# Crystals that contain nitrogen: calculated density and volume per atom

We calculated the density and volume per atom of 15 crystals that contain nitrogen with LDA, using VASP, and the results are collected in the following table. Only the mean atomic mass is taken directly from the formula rather than from the calculations.

| crystal | structure | density (g/cm³) | volume per atom (Å³) | mean atomic mass (u) |
|---|---|---|---|---|
| Hf3TaN4 | Pm-3m | 14.7 | 10.89 | 96.6 |
| ZnPb2N2 | P-3m1 | 8.6 | 19.57 | 101.6 |
| Zr2SbN | P4/mmm | 7.2 | 18.40 | 79.6 |
| Zr2N | rutile | 7.0 | 15.44 | 65.5 |
| Mg2PbN2 | P-3m1 | 6.7 | 14.01 | 56.8 |
| VN | rock salt | 6.5 | 8.28 | 32.5 |
| GaN | P6_3/mmc | 6.4 | 10.91 | 41.9 |
| LaN | zinc blende | 6.1 | 20.85 | 76.5 |
| Li2RuN2 | P-3m1 | 5.7 | 8.36 | 28.6 |
| Si3N4 | Fd-3m | 4.1 | 8.14 | 20.0 |
| B2SbN | P-6m2 | 4.0 | 16.37 | 39.3 |
| AlN | P6_3/mmc | 3.6 | 9.55 | 20.5 |
| ScAl3N4 | Cm | 3.4 | 11.09 | 22.7 |
| BN | R3m | 2.4 | 8.58 | 12.4 |
| BN | Fmm2 | 2.4 | 8.71 | 12.4 |

- The largest volume per atom in the table is that of LaN, at 20.85 Å³, whereas Si3N4, at 8.14 Å³, has the smallest.
- For most of the crystals, a larger volume per atom goes together with a higher mean atomic mass.
- An exception is B2SbN: its volume per atom (16.37 Å³) is larger than that of Hf3TaN4 (10.89 Å³), yet its mean atomic mass (39.3 u) is lower than that of Hf3TaN4 (96.6 u).
- The trend is also broken by AlN relative to VN: despite a larger volume per atom (9.55 Å³ versus 8.28 Å³), AlN shows a mean atomic mass of 20.5 u, which is lower than the 32.5 u of VN.
- A similar volume per atom does not imply a similar mean atomic mass, as Hf3TaN4 (10.89 Å³, 96.6 u) and ScAl3N4 (11.09 Å³, 22.7 u) show.